The table below lists the maximum gap near the Fermi level and maximum atomic spin moment of 14 point defects in crystals that contain zirconium. All values were calculated with PBEsol in SIESTA 5.4.2. Before these calculations, the crystal structures had been relaxed with PBE.

```
crystal	crystal structure	defect	max. gap near the Fermi level (eV)	max. spin moment of an atom (μB)
ZrO2	P2_1/c	Zr vacancy, cell of 23 atoms	3.1	0.834
BaZrO3	I4/mcm	Zr vacancy, cell of 29 atoms	2.7	0.506
ZrHfO4	Cmmm	Zr vacancy, cell of 23 atoms	3.6	0.755
ZrHf2MoO8	Amm2	O vacancy (site 4 of 6), cell of 23 atoms	1.4	2.494
Zr3GeO8	I-42m	Zr vacancy (8-fold site), cell of 23 atoms	3.7	0.544
ZrHfGe2O8	I-4	Nb-doped, cell of 24 atoms	3.2	0.650
ZrTiO4	I-4m2	Sb-doped, cell of 30 atoms	2.2	0.196
ZrTiPb2O6	Pmm2	25% Bi	2.3	0.379
ZrHfTi2O8	I-4	Ti vacancy (site 1 of 2), cell of 23 atoms	2.5	0.653
Zr2HfTiO8	I-4	Zr vacancy (4-fold site), cell of 23 atoms	2.8	0.531
ZrHf3O8	Pmm2	N-doped, cell of 24 atoms	2.9	0.529
ZrHfSi2O8	I-4	In-doped, cell of 24 atoms	4.0	0.102
Zr3N2O3	Cmc2_1	12.5% C	1.8	0.444
ZrSiO4	I4_1/a	Ta-doped, cell of 24 atoms	3.4	0.717
```

No clear relation between maximum gap near the Fermi level and maximum atomic spin moment can be seen in this table.